## Crystals that contain iron: mean nearest-neighbour distance and density

This table holds mean nearest-neighbour distance and density for 11 crystals that contain iron. The calculations used PET-OMat-S as implemented in UPET. These results say nothing about whether all the crystals can be made. Some exist only in calculations.

| crystal | structure | mean nearest-neighbour distance (Å) | density (g/cm³) |
|---|---|---|---|
| Fe4PdPt3 | Cmmm | 2.69 | 13.62 |
| KFe2As2 | I4/mmm | 2.56 | 5.00 |
| V2FeSi | Heusler | 2.53 | 6.19 |
| MnFeCoPt | Pmmm | 2.52 | 13.12 |
| Fe4Ni3 | R-3m | 2.50 | 8.36 |
| Mn2FeNi12Pd | Pmmm | 2.49 | 8.90 |
| Fe3Co10Pt | P3m1 | 2.47 | 9.85 |
| Fe8Co7Ni | P4/mmm | 2.46 | 8.30 |
| FeMoPbP | Pm | 2.43 | 9.66 |
| AlFe3Si | Pm-3m | 2.25 | 5.15 |
| TaFeO4 | P2/c | 1.96 | 7.41 |

In this set, the mean nearest-neighbour distance does not follow the density in any clear way.